Computed density and volume per atom of crystals with the zinc-blende structure

For 10 crystals with the zinc-blende structure, density and volume per atom were computed with MACE-MPA-0, using MACE, and are collected below. The column for mean atomic mass is fixed by each formula and was not calculated.

<table>
<tr><th>crystal</th><th>density (g/cm³)</th><th>volume per atom (Å³)</th><th>mean atomic mass (u)</th></tr>
<tr><td>ZnS</td><td>4.00</td><td>20.21</td><td>48.72</td></tr>
<tr><td>InP</td><td>4.53</td><td>26.72</td><td>72.90</td></tr>
<tr><td>CrSb</td><td>4.77</td><td>30.24</td><td>86.88</td></tr>
<tr><td>BeTe</td><td>4.89</td><td>23.18</td><td>68.31</td></tr>
<tr><td>CuBr</td><td>5.02</td><td>23.72</td><td>71.72</td></tr>
<tr><td>LaO</td><td>5.94</td><td>21.67</td><td>77.45</td></tr>
<tr><td>BiSb</td><td>5.95</td><td>46.17</td><td>165.37</td></tr>
<tr><td>FeN</td><td>5.99</td><td>9.69</td><td>34.93</td></tr>
<tr><td>InBi</td><td>6.86</td><td>39.20</td><td>161.90</td></tr>
<tr><td>MoC</td><td>7.06</td><td>12.70</td><td>53.98</td></tr>
</table>

Of all entries, BiSb comes out with the largest volume per atom (46.17 Å³) and FeN with the smallest volume per atom (9.69 Å³). There is a general tendency for a higher mean atomic mass to come with a larger volume per atom. Compared with CuBr, LaO has a higher mean atomic mass, 77.45 u against 71.72 u, and nevertheless a smaller volume per atom, 21.67 Å³ against 23.72 Å³.